The table lists minimum direct gap, surface energy and ionisation energy for 13 films with (100) faces that contain antimony. All values were calculated with r2SCAN in VASP 6.6.1.

| crystal | crystal structure | film | minimum direct gap (eV) | surface energy (J/m²) | ionisation energy (eV) |
|---|---|---|---|---|---|
| MgSb2O6(100) | P4_2/mnm | 4.7 Å | 2.28 | 1.51 | 8.43 |
| Al4GaSb5(100) | Imm2 | 4.3 Å | 1.69 | 0.53 | 5.32 |
| Al4InSb4P(100) | I-4 | 19.2 Å | 0.88 | 1.02 | 5.19 |
| Al2InSbAs2(100) | Imm2 | 8.4 Å | 1.42 | 0.62 | 5.16 |
| AlGa2SbAs2(100) | I-4m2 | 4.1 Å | 1.36 | 0.55 | 5.11 |
| CuSbS2(100) | Pnma | 12.0 Å | 0.57 | 0.48 | 5.11 |
| AlIn2SbAs2(100) | Imm2 | 8.5 Å | 1.26 | 0.55 | 5.09 |
| AlIn2Sb3(100) | I-4m2 | 4.6 Å | 1.33 | 0.42 | 5.08 |
| In5Sb3P2(100) | Imm2 | 8.9 Å | 1.28 | 0.49 | 5.03 |
| Al2Ga3Sb4As(100) | Imm2 | 6.4 Å | 0.48 | 0.65 | 4.93 |
| Ga2InSb3(100) | I-4m2 | 6.6 Å | 0.44 | 0.54 | 4.72 |
| NaMgSb(100) | P4/nmm | 11.5 Å | 1.33 | 0.55 | 4.35 |
| SrCaSb(100) | I4/mmm | 9.7 Å | 0.20 | 0.68 | 2.62 |

At the top of the range in ionisation energy stands MgSb2O6(100) with 8.43 eV. At the bottom stands SrCaSb(100) with 2.62 eV. On the whole, ionisation energy follows minimum direct gap: where the minimum direct gap is larger, the ionisation energy tends to be higher. The trend does not hold for NaMgSb(100) and CuSbS2(100). Although the minimum direct gap of NaMgSb(100) is larger (1.33 eV versus 0.57 eV), its ionisation energy is lower (4.35 eV versus 5.11 eV).